The maximum zone-centre phonon frequency without LO shift and volume per atom listed here for 16 crystals of four elements are calculated values. We obtained them with PET-MAD-S 1.6 in UPET 0.3.1.

```
crystal	max. phonon at Γ, no LO shift (cm⁻¹)	volume per atom (Å³)
HfZn2AuPd4 (R-3m)	162	15.668
CdHgTeS (P3m1)	236	30.294
GaAuTeSe (P3m1)	259	27.639
In4SbAsP2 (Cm)	304	28.519
Mg4Te2SeS (Cm)	337	28.794
ZrNbSiGe (Pmm2)	358	17.543
Ca2Zn2SeS3 (P3m1)	364	26.020
MgZr2PbS6 (Pmm2)	424	28.028
Cs2NaYF6 (Fm-3m)	464	18.348
BeAg2SnS4 (I-4)	520	21.256
ZrTiNbN3 (Imm2)	526	10.837
ZrWMo2N4 (P2/m)	570	10.575
HfWCN (Pmn2_1)	681	11.251
HfSiGe2O8 (Immm)	898	9.785
YGa2BN4 (P3m1)	1172	11.687
HfTeH2O6 (R-3)	1378	9.078
```

The volume per atom and the maximum zone-centre phonon frequency without LO shift mostly move in opposite directions: a larger volume per atom usually comes with a lower maximum zone-centre phonon frequency without LO shift. Compare MgZr2PbS6 with HfZn2AuPd4. Although MgZr2PbS6 has the larger volume per atom (28.028 Å³, against 15.668 Å³), its maximum zone-centre phonon frequency without LO shift of 424 cm⁻¹ is higher than the 162 cm⁻¹ of HfZn2AuPd4. Of the crystals listed, CdHgTeS has the largest volume per atom (30.294 Å³) and HfTeH2O6 the smallest (9.078 Å³).